# Surface energy, density of states near the Fermi level and net spin moment per atom of films with (10-10) faces

The table lists the surface energy, density of states near the Fermi level and net spin moment per atom of 6 films with (10-10) faces, calculated with PBE in the unnamed code.

```
crystal          crystal structure   film  surface energy (J/m²)  DOS within 0.2 eV of the Fermi level (states/eV per atom)  net moment per atom (μB)
Ni(10-10)                      hcp  4.3 Å                    2.0                                                      2.063                      0.72
NiPd5(10-10)                 P-3m1  4.8 Å                    1.5                                                      1.803                      0.31
CoRh(10-10)                   R-3m  4.6 Å                    2.2                                                      1.502                      1.38
FePt(10-10)                   R-3m  4.7 Å                    1.8                                                      0.949                      1.73
Mn3CdTe4(10-10)              P-3m1  3.7 Å                    0.4                                                      0.472                      1.55
MnPtTe2(10-10)               P-3m1  7.4 Å                    0.2                                                      0.371                      1.21
```

A higher density of states near the Fermi level tends to go with a higher surface energy. Ni(10-10) and CoRh(10-10) go against this tendency: Ni(10-10) has the higher density of states near the Fermi level (2.063 states/eV per atom against 1.502 states/eV per atom), yet its surface energy is lower (2.0 J/m² against 2.2 J/m²). The surface energy ranges from 0.2 J/m² for MnPtTe2(10-10) to 2.2 J/m² for CoRh(10-10).